### Crystals that contain chlorine: effective electron mass and band gap

Below are effective electron mass and band gap of 7 crystals that contain chlorine, calculated with PBE using VASP 6.6.1. The calculations start from structures already relaxed with PBE+D3(BJ).

```
crystal           electron mass (mₑ)  band gap (eV)
ZnCdCl4 (P2/m)                 0.374          3.689
ZnCdCl4 (C2/m)                 0.376          3.672
CdHgCl4 (C2/m)                 0.421          2.328
MgCdCl4 (C2/m)                 0.454          3.922
ZrSnN2Cl2 (C2/m)               0.667          1.302
SnCl4 (P2/c)                   0.757          2.325
HfCl4 (P2/c)                   2.586          3.909
```

Of all entries, HfCl4 has the largest effective electron mass (2.586 mₑ) and ZnCdCl4 (P2/m) the smallest (0.374 mₑ). The band gap and the effective electron mass of these crystals vary independently, as far as the table shows. Similar band gaps (3.922 eV for MgCdCl4, 3.909 eV for HfCl4) do not bring similar effective electron masses here: 0.454 mₑ against 2.586 mₑ. The mean effective electron mass is 0.406 mₑ among the 4 crystals that contain cadmium and 1.337 mₑ among the others.

PBE usually gives band gaps smaller than those measured.